This table collects calculated values of effective electron mass, bulk modulus and volume per atom for 9 crystals that contain cadmium. The calculations used HSE06 as implemented in the unnamed plane-wave code.

```
crystal       structure  electron mass (mₑ)  bulk modulus (GPa)  volume per atom (Å³)
Mg2Cd2Te3S           Cm               0.173                  42                  31.4
NaCdAgSiS4          I-4               0.261                  49                  23.3
MgCdSe2           P-4m2               0.166                  49                  27.6
LiCdAgSiS4          I-4               0.272                  51                  21.5
Mg2Cd2TeS3           Cm               0.211                  52                  26.3
CdCuAgSiS4          I-4               0.223                  67                  20.9
Cd2SeO            P-4m2               0.103                  70                  21.4
ZnGa2CdCu2S6         P1               0.188                  72                  20.1
ZrCdN2             P3m1               0.293                 178                  13.8
```

At 178 GPa, the bulk modulus of ZrCdN2 is the highest in the table. At the other end stands Mg2Cd2Te3S, with 42 GPa. The volume per atom and the bulk modulus broadly run in opposite directions. The tendency does not hold for Mg2Cd2TeS3 and NaCdAgSiS4. Although the volume per atom is larger for Mg2Cd2TeS3, at 26.3 Å³ compared with 23.3 Å³, its bulk modulus of 52 GPa is higher than the 49 GPa of NaCdAgSiS4. A mean bulk modulus of 56 GPa holds for the 6 crystals that contain sulfur. The rest have a mean of 99 GPa.